Using GPAW 26.7.0 with PBEsol, we computed the electron affinity and mean nearest-neighbour distance of 9 films with (110) faces. The table summarizes the results.

```
crystal      crystal structure    film  electron affinity (eV)  mean nearest-neighbour distance (Å)
SnO2(110)               rutile   6.8 Å                   6.575                                2.009
VNiSi(110)        half-Heusler   7.7 Å                   4.868                                2.300
CdSe(110)          zinc blende   6.5 Å                   4.151                                2.585
GaBi(110)          zinc blende   9.0 Å                   3.995                                2.730
Mg2Si(110)        antifluorite  11.2 Å                   3.726                                2.704
ZnTe(110)          zinc blende   8.6 Å                   3.323                                2.581
CaTe(110)            rock salt   8.9 Å                   2.902                                3.052
LiI(110)             rock salt   8.4 Å                   2.126                                2.767
Rb2IBr(110)             P4/mmm   7.1 Å                   1.653                                3.440
```

Of all entries, Rb2IBr(110) has the largest mean nearest-neighbour distance, at 3.440 Å, and SnO2(110) the smallest, at 2.009 Å. Crystals with a larger electron affinity tend to have a smaller mean nearest-neighbour distance. Despite an electron affinity of 3.995 eV, larger than the 3.323 eV of ZnTe(110), GaBi(110) has a mean nearest-neighbour distance of 2.730 Å, which is larger than the 2.581 Å of ZnTe(110).